Crystals that contain cadmium: volume per atom and shear modulus

Below you'll find volume per atom and shear modulus for 6 crystals that contain cadmium. These are calculated values. I used the unnamed code with HSE06.

```
crystal,structure,volume per atom (Å³),shear modulus (GPa)
Cd2BiSbO6,R3,13.697,41.28
CdBiO3,R3,14.393,37.53
Mg3CdS4,P-43m,23.351,20.43
MgCdS2,P-4m2,24.034,19.79
MgCd3S4,P-43m,24.751,19.24
CdS,zinc blende,25.486,18.82
```

Of all these crystals, CdS has the largest volume per atom and Cd2BiSbO6 the smallest. The values are 25.486 Å³ and 13.697 Å³. The crystal ranked first by shear modulus is last by volume per atom, and so on down the list. I split the table. The 3 crystals that contain magnesium average 24.045 Å³ in volume per atom. The remaining ones average 17.859 Å³.